We have now completed LDA calculations in CP2K for 18 crystals that contain tellurium, and the table below gives the resulting Young's modulus and formation energy for each of them.

```
crystal      structure  Young's modulus (GPa)  formation energy (eV/atom)
Sc2Te2Se           R3m                   52.0                       -1.40
Cd4TeSeS2           Pm                   46.4                       -0.54
Pb7TeSe6          C2/m                   83.9                       -0.49
MoTeSe          P6_3mc                   87.6                       -0.42
PbTe         rock salt                   77.1                       -0.37
ZnPb2Te2S        P-3m1                   56.5                       -0.36
Sn7TeSe6          C2/m                   82.4                       -0.36
InTe          P6_3/mmc                   33.9                       -0.32
AlGaCuAgTe4        I-4                   58.8                       -0.26
Mo4Te7Se          P3m1                   80.2                       -0.26
InSbTe2Se          R3m                   46.3                       -0.25
GaTlTeSe           R3m                   43.6                       -0.25
GaTe         rock salt                   68.4                       -0.24
GeBi2Te3S          R3m                   68.2                       -0.19
Ni4Te3Se          P4mm                   71.0                       -0.11
GeTe               R3m                   82.0                       -0.07
MoSnTe4           P2/m                   58.9                       -0.05
CuTe              Pmmn                   36.6                       -0.03
```

The highest formation energy in the table belongs to CuTe (-0.03 eV/atom), and the lowest to Sc2Te2Se (-1.40 eV/atom). Knowing the formation energy of a crystal in this table tells us little about its Young's modulus.